**Films with (11-20) faces: minimum direct gap and electron affinity**

Below are minimum direct gap and electron affinity for 9 films with (11-20) faces. The values were computed with PBE, using Quantum ESPRESSO 7.5. Before these calculations, all structures had been relaxed with r2SCAN.

| crystal | crystal structure | film | minimum direct gap (eV) | electron affinity (eV) |
|---|---|---|---|---|
| CsAsF6(11-20) | R-3 | 3.7 Å | 5.890 | 3.102 |
| NaBiF4(11-20) | R-3m | 4.0 Å | 4.511 | 2.279 |
| MgZnO2(11-20) | P-6m2 | 7.0 Å | 2.388 | 3.378 |
| NaLaO2(11-20) | R-3m | 5.4 Å | 1.758 | 1.594 |
| LaCuO2(11-20) | R-3m | 5.7 Å | 1.740 | 1.525 |
| ZnSiN2(11-20) | P3m1 | 9.1 Å | 1.097 | 3.943 |
| CdHgSeS(11-20) | R3m | 8.5 Å | 1.028 | 4.590 |
| Cs2O(11-20) | R-3m | 8.3 Å | 0.818 | 1.349 |
| AlTlAsP(11-20) | P3m1 | 12.3 Å | 0.562 | 4.254 |

For these crystals, minimum direct gap and electron affinity are not related in any evident way. The largest electron affinity belongs to CdHgSeS(11-20), at 4.590 eV. The smallest belongs to Cs2O(11-20), at 1.349 eV.